## Crystals of four elements: minimum optical phonon frequency, Young's modulus and density

SevenNet-0+D3(BJ) calculations in SevenNet supplied the minimum optical phonon frequency, Young's modulus and density of the 14 crystals of four elements in the following table.

```
crystal             min. optical phonon at Γ (cm⁻¹)  Young's modulus (GPa)  density (g/cm³)
MnZnCd2Te4 (Cm)                               28.08                   24.8             5.60
BiSb3Te3Se3 (R3m)                             15.34                   32.7             6.76
Sr2ZnBiP (P2_1/m)                             30.98                   35.2             5.27
LaBiI2O2 (P4mm)                               50.76                   44.9             6.97
Mg2ZnCdS4 (P3m1)                              39.06                   52.2             3.31
Ru2SnSeS2 (Pc)                                48.65                   71.0             7.40
AlGa3In2P6 (P3m1)                             34.93                   71.2             4.13
AlGaInP3 (Cm)                                 74.79                   79.0             3.87
La2ZrPbO6 (P2_1/c)                           -51.77                   90.2             6.80
MgZnCo4O8 (F-43m)                            147.35                  152.4             5.64
AlInSi2O7 (C2/m)                              54.11                  154.5             4.31
YScAl2O6 (P2_1/c)                            -63.57                  175.2             4.12
SrZr2PbO6 (Cmmm)                             -90.32                  204.8             6.67
Hf2GeSnO8 (Cmm2)                             100.05                  244.1             7.96
```

As far as this table goes, the density does not follow the minimum optical phonon frequency in any clear way. The highest density belongs to Hf2GeSnO8 (7.96 g/cm³) and the lowest to Mg2ZnCdS4 (3.31 g/cm³).

Where the table gives a negative phonon frequency, this is taken to be an imaginary one, signifying that the structure cannot be regarded as stable in this form.